### A table of formation energy and mean nearest-neighbour distance for crystals of three elements

For 17 crystals of three elements, formation energy and mean nearest-neighbour distance were computed with GPAW at the PBEsol level and are collected below. Mean atomic mass is derived from composition, not from the calculations.

```
crystal,mean atomic mass (u),formation energy (eV/atom),mean nearest-neighbour distance (Å)
WMoB8 (Pmmm),36.63,-0.1874,1.865
ZrSnO4 (C2),45.66,-2.2534,1.937
CaMoO3 (cubic perovskite),36.80,-2.3981,2.117
YSc4N5 (I4/m),33.88,-1.9953,2.211
In2PN (P3m1),68.66,0.0633,2.263
BaInH3 (cubic perovskite),51.03,-0.1017,2.297
CoNi2Si6 (I4/mmm),38.31,-0.5192,2.308
Al3InAs4 (I-42m),61.93,-0.3729,2.479
ZrTi3Si8 (Pmm2),38.29,-0.6816,2.509
Mo6SbSe8 (R-3),88.62,-0.4833,2.536
YAlSe3 (P6_3/mmc),70.56,-1.2390,2.573
Mn2BiAs (P-6m2),98.44,0.0987,2.581
Ni3Au3Sn2 (P-6m2),125.55,-0.0234,2.688
HfWTe8 (P422),138.31,-0.2653,2.832
GeSn2Pb5 (P3m1),168.26,0.2682,2.840
Rb4ZrSe4 (P-43m),83.22,-1.2062,2.941
In2BrF (P4/mmm),82.14,-0.8758,3.054
```

The data show a tendency for mean nearest-neighbour distance to be larger where mean atomic mass is higher. For In2PN and ZrTi3Si8, the trend is reversed: 68.66 u against 38.29 u in mean atomic mass, but 2.263 Å against 2.509 Å in mean nearest-neighbour distance, so the mean nearest-neighbour distance of In2PN is smaller. A further exception is Ni3Au3Sn2: its mean atomic mass of 125.55 u is higher than the 82.14 u of In2BrF, yet its mean nearest-neighbour distance of 2.688 Å is smaller than that of In2BrF (3.054 Å). Among all entries, In2BrF has the largest mean nearest-neighbour distance at 3.054 Å, while WMoB8 has the smallest at 1.865 Å.